The table lists the volume per atom, minimum direct gap and density of 10 crystals of space group Pmn2_1, calculated with PBEsol in the unnamed plane-wave code.

| crystal | volume per atom (Å³) | minimum direct gap (eV) | density (g/cm³) |
|---|---|---|---|
| MgTa2O6 | 11.8 | 3.2 | 7.55 |
| GaInN2 | 13.3 | 0.3 | 6.64 |
| HgSO4 | 12.8 | 1.9 | 6.39 |
| ScInO3 | 11.0 | 2.4 | 6.27 |
| InHO2 | 9.9 | 2.0 | 6.17 |
| In2SbCl | 28.7 | 0.5 | 5.59 |
| GaHO2 | 7.8 | 3.4 | 5.44 |
| TiZnCu2S4 | 18.4 | 0.9 | 4.16 |
| AlHO2 | 7.0 | 6.0 | 3.55 |
| CaSO4 | 12.8 | 6.3 | 2.95 |

In the table, the largest volume per atom belongs to In2SbCl (28.7 Å³) and the smallest volume per atom to AlHO2 (7.0 Å³). A larger volume per atom mostly goes with a smaller minimum direct gap. A counterexample is CaSO4, whose volume per atom of 12.8 Å³ is larger than the 9.9 Å³ of InHO2, while its minimum direct gap, 6.3 eV, is larger than the 2.0 eV found for InHO2.